# Crystals that contain sulfur: calculated band gap and effective electron mass

For 9 crystals that contain sulfur, we calculated the band gap and effective electron mass with PBE+D3, using VASP, and collect the results in the following table. Before these calculations, the structures were relaxed with a different method, PBE+D3(BJ).

| crystal | structure | band gap (eV) | electron mass (mₑ) |
|---|---|---|---|
| GaInS2 | P6_3mc | 0.997 | 0.163 |
| In8TeSe6S | R3m | 0.325 | 0.074 |
| BiSbS2Br2 | Pmn2_1 | 1.695 | 0.395 |
| Al2SeS | P6_3mc | 1.213 | 0.490 |
| Ga6Se5S | Cm | 0.867 | 0.120 |
| GaIn3SeS3 | Pm | 0.699 | 0.139 |
| InSb3S6 | R3m | 0.431 | 0.228 |
| In4Se3S | P-6m2 | 0.381 | 0.078 |
| GaIn3Se3S | Pm | 0.465 | 0.091 |

- In most cases, a larger band gap goes together with a larger effective electron mass.
- The trend does not hold for Ga6Se5S and InSb3S6. Although Ga6Se5S has the larger band gap of the two (0.867 eV against 0.431 eV), its effective electron mass is smaller than that of InSb3S6 (0.120 mₑ against 0.228 mₑ).
- At the two ends of the range in effective electron mass are Al2SeS, with 0.490 mₑ, and In8TeSe6S, with 0.074 mₑ.
- The 6 crystals that contain indium have a mean effective electron mass of 0.129 mₑ, compared with 0.335 mₑ for the remaining crystals.